The following table holds calculated density of states near the Fermi level, surface energy and mean nearest-neighbour distance for 10 films that contain silver. Quantum ESPRESSO was used with PBEsol for all of them.

| crystal | crystal structure | film | DOS within 0.2 eV of the Fermi level (states/eV per atom) | surface energy (J/m²) | mean nearest-neighbour distance (Å) |
|---|---|---|---|---|---|
| Zr2Ag(001) | I4/mmm | 6.1 Å | 1.8 | 2.433 | 2.937 |
| Cu2AgSn(11-20) | P-6m2 | 4.1 Å | 0.4 | 0.955 | 2.488 |
| CoAgSi4(11-20) | R-3m | 5.7 Å | 0.4 | 1.239 | 2.289 |
| AgW3(010) | Cmmm | 6.6 Å | 0.9 | 2.720 | 2.672 |
| TiAg(110) | P4/nmm | 8.1 Å | 1.1 | 1.851 | 2.768 |
| TiCu2AgW(110) | I4mm | 3.8 Å | 1.2 | 1.906 | 2.529 |
| CdAg3(0001) | P6_3/mmc | 4.8 Å | 0.4 | 0.881 | 2.882 |
| ScAlAg2(110) | Heusler | 6.9 Å | 0.6 | 1.343 | 2.773 |
| AgAu3(111) | Cu3Au type | 4.7 Å | 0.3 | 1.002 | 2.870 |
| Ag3Pt(111) | Cu3Au type | 9.3 Å | 0.3 | 1.208 | 2.794 |

The density of states near the Fermi level and the surface energy tend to rise together. There may be exceptions. The tendency does not hold for CdAg3(0001) and Ag3Pt(111). The density of states near the Fermi level of CdAg3(0001) is 0.4 states/eV per atom, that of Ag3Pt(111) is 0.3 states/eV per atom. The surface energy of CdAg3(0001) is 0.881 J/m², that of Ag3Pt(111) is 1.208 J/m², so it is lower for CdAg3(0001).